# Calculated minimum direct gaps of crystals of space group F-43m

Calculations with PBEsol in SIESTA 5.4.2 provided the minimum direct gaps of 13 crystals of space group F-43m, which are presented in the following table. All structures were first relaxed using PBE, and the present calculations were performed on these relaxed structures. The mean atomic mass is determined by the formula of each crystal and is therefore independent of the calculations.

```json
[
  {"crystal": "K2MgSnO4", "minimum direct gap (eV)": 1.725, "mean atomic mass (u)": 35.65},
  {"crystal": "CaZrTiPbO6", "minimum direct gap (eV)": 2.396, "mean atomic mass (u)": 48.24},
  {"crystal": "CaZrSnPbO6", "minimum direct gap (eV)": 3.063, "mean atomic mass (u)": 55.32},
  {"crystal": "BaSrHfTiO6", "minimum direct gap (eV)": 2.342, "mean atomic mass (u)": 54.73},
  {"crystal": "CaZrHfPbO6", "minimum direct gap (eV)": 3.002, "mean atomic mass (u)": 61.30},
  {"crystal": "K2MgSiO4", "minimum direct gap (eV)": 2.763, "mean atomic mass (u)": 24.32},
  {"crystal": "K2MgPbO4", "minimum direct gap (eV)": 1.113, "mean atomic mass (u)": 46.71},
  {"crystal": "LiLaHfTiO6", "minimum direct gap (eV)": 2.284, "mean atomic mass (u)": 46.82},
  {"crystal": "Al4CdSnO8", "minimum direct gap (eV)": 1.574, "mean atomic mass (u)": 33.36},
  {"crystal": "ZnAl4CdO8", "minimum direct gap (eV)": 3.076, "mean atomic mass (u)": 29.55},
  {"crystal": "K2MgZrO4", "minimum direct gap (eV)": 1.964, "mean atomic mass (u)": 32.22},
  {"crystal": "MgAl4CdO8", "minimum direct gap (eV)": 3.428, "mean atomic mass (u)": 26.62},
  {"crystal": "K2MgGeO4", "minimum direct gap (eV)": 2.384, "mean atomic mass (u)": 29.89}
]
```

The data do not indicate a systematic dependence of the minimum direct gap on the mean atomic mass. Among the crystals in the table, MgAl4CdO8 has the largest minimum direct gap, at 3.428 eV, and K2MgPbO4 has the smallest minimum direct gap, at 1.113 eV.